Computed mean nearest-neighbour distance and surface energy for films with (11-20) faces that contain boron

For 13 films with (11-20) faces that contain boron, the mean nearest-neighbour distance and surface energy were calculated with r2SCAN using VASP 6.6.1. The results are tabulated below.

| crystal | crystal structure | film | mean nearest-neighbour distance (Å) | surface energy (J/m²) |
|---|---|---|---|---|
| AlBSbN(11-20) | P3m1 | 3.4 Å | 1.719 | 0.224 |
| Al2InBP4(11-20) | P3m1 | 9.4 Å | 2.213 | 0.407 |
| AlBSb2(11-20) | R3m | 4.0 Å | 2.312 | 0.458 |
| SrHfB2C2(11-20) | P-3m1 | 8.9 Å | 1.976 | 0.938 |
| GaBN2(11-20) | P3m1 | 4.3 Å | 1.583 | 1.155 |
| B5SbAs4(11-20) | R3m | 5.2 Å | 2.061 | 1.440 |
| B3AsP2(11-20) | P3m1 | 4.9 Å | 1.942 | 1.902 |
| YB2(11-20) | P6/mmm | 11.5 Å | 2.073 | 2.085 |
| MoB2(11-20) | P6/mmm | 10.6 Å | 1.944 | 2.178 |
| TaB2(11-20) | P6/mmm | 6.2 Å | 1.979 | 2.338 |
| LiBC(11-20) | P6_3/mmc | 8.2 Å | 1.744 | 2.881 |
| ZrB2(11-20) | P6/mmm | 6.3 Å | 2.001 | 3.503 |
| HfB2(11-20) | P6/mmm | 9.4 Å | 2.007 | 3.798 |

HfB2(11-20) came out with the highest surface energy (3.798 J/m²), while AlBSbN(11-20) had the lowest surface energy (0.224 J/m²). Comparing the surface energy with the mean nearest-neighbour distance gave no clear pattern for this set. For the 3 crystals that contain aluminium, the mean surface energy came to 0.363 J/m². For the remaining crystals it came to 2.222 J/m².